Calculated elastic constant C33, longitudinal speed of sound and maximum zone-centre phonon frequency without LO shift of crystals that contain silver

For 8 crystals that contain silver, the elastic constant C33, longitudinal speed of sound and maximum zone-centre phonon frequency without LO shift were calculated with EAM using LAMMPS 22 Jul 2025, and the results are given in the table.

```
crystal          C33 (GPa)  longitudinal speed of sound (km/s)  max. phonon at Γ, no LO shift (cm⁻¹)
Al5Ag3 (P4/mmm)      123.0                                 4.9                                 268.4
Al3NiAg (R3m)        128.8                                 5.2                                 290.2
NiCu2Ag (P4mm)       143.0                                 4.1                                 246.2
Ag5Au4 (I4/mmm)      150.0                                 3.4                                 154.6
CuAgPt (P3m1)        213.9                                 3.9                                 207.0
CoNi3Ag4 (R3m)       215.3                                 4.4                                 258.6
Ag5Pt3 (R-3m)        224.3                                 4.0                                 222.7
AgW3 (R-3m)          435.6                                 5.0                                 227.6
```

Crystals with a higher maximum zone-centre phonon frequency without LO shift tend to have a higher longitudinal speed of sound as well. Counter to the trend, CoNi3Ag4 shows a longitudinal speed of sound of 4.4 km/s, which is lower than the 5.0 km/s found for AgW3, even though CoNi3Ag4 has the higher maximum zone-centre phonon frequency without LO shift (258.6 cm⁻¹ against 227.6 cm⁻¹). The maximum zone-centre phonon frequency without LO shift is highest for Al3NiAg (290.2 cm⁻¹) and lowest for Ag5Au4 (154.6 cm⁻¹).